# Calculated ionisation energy and minimum direct gap of films with (100) faces

Below you will find 10 films with (100) faces. Their ionisation energy and minimum direct gap were computed with r2SCAN+rVV10 in the unnamed code.

| crystal | crystal structure | film | ionisation energy (eV) | minimum direct gap (eV) |
|---|---|---|---|---|
| InHO2(100) | Pmn2_1 | 6.7 Å | 6.936 | 2.310 |
| Ca2SnO4(100) | Pbam | 5.7 Å | 5.500 | 1.924 |
| WO3(100) | P4/ncc | 10.5 Å | 8.963 | 1.849 |
| Si5C(100) | I-4m2 | 3.6 Å, H-capped | 4.466 | 1.139 |
| Ca4P2O(100) | I4/mmm | 9.0 Å | 3.062 | 1.023 |
| Pb7SeS6(100) | C2/m | 8.6 Å | 4.797 | 0.921 |
| BaSrCa2Sb2O(100) | I4mm | 4.8 Å | 2.446 | 0.878 |
| Sr2Ca2BiSbO(100) | I4mm | 4.8 Å | 3.108 | 0.682 |
| Ca2PtO4(100) | Pbam | 5.7 Å | 4.110 | 0.651 |
| Sr3SiO(100) | Pnma | 10.6 Å | 1.956 | 0.204 |

Among these crystals, InHO2(100) has the largest minimum direct gap (2.310 eV) and Sr3SiO(100) the smallest (0.204 eV). On the whole, a higher ionisation energy goes with a larger minimum direct gap in this table. Expect some exceptions. An example that breaks the pattern: Ca2PtO4(100) (ionisation energy 4.110 eV, minimum direct gap 0.651 eV) and Ca4P2O(100) (ionisation energy 3.062 eV, minimum direct gap 1.023 eV). Although the ionisation energy of Ca2PtO4(100) is higher, its minimum direct gap is smaller. The mean minimum direct gap is 0.588 eV for the 3 crystals that contain strontium and 1.402 eV for all others.